## A look at surface energy and net spin moment per atom in films with (001) faces

Here are 8 films with (001) faces with their surface energy and net spin moment per atom. Every value comes from a PBEsol calculation run in the unnamed plane-wave code.

```json
[
  {"crystal": "CrB(001)", "crystal structure": "Cmcm", "film": "4.3 Å", "surface energy (J/m²)": 4.3, "net moment per atom (μB)": 0.3},
  {"crystal": "Fe(001)", "crystal structure": "bcc", "film": "17.0 Å", "surface energy (J/m²)": 3.1, "net moment per atom (μB)": 2.3},
  {"crystal": "Co3Ni2Pt(001)", "crystal structure": "I4_1/amd", "film": "15.8 Å", "surface energy (J/m²)": 2.9, "net moment per atom (μB)": 1.2},
  {"crystal": "FeCo4Ni4(001)", "crystal structure": "I4/mmm", "film": "5.2 Å", "surface energy (J/m²)": 2.9, "net moment per atom (μB)": 1.4},
  {"crystal": "Co2Cu(001)", "crystal structure": "P2/m", "film": "18.2 Å", "surface energy (J/m²)": 2.0, "net moment per atom (μB)": 1.1},
  {"crystal": "Al3Fe2(001)", "crystal structure": "I4/mmm", "film": "21.4 Å", "surface energy (J/m²)": 1.3, "net moment per atom (μB)": 0.0},
  {"crystal": "HfVSe4(001)", "crystal structure": "P2_1/c", "film": "6.0 Å", "surface energy (J/m²)": 0.6, "net moment per atom (μB)": 0.2},
  {"crystal": "Na2LiNi3O6(001)", "crystal structure": "P-1", "film": "12.4 Å", "surface energy (J/m²)": 0.5, "net moment per atom (μB)": 0.2}
]
```

Look down the table and a trend appears: crystals whose net spin moment per atom is larger usually have a surface energy that is higher. The trend does not hold for FeCo4Ni4(001) and CrB(001). With 1.4 μB against 0.3 μB, FeCo4Ni4(001) is the one whose net spin moment per atom is larger, but its surface energy is lower (2.9 J/m² against 4.3 J/m²).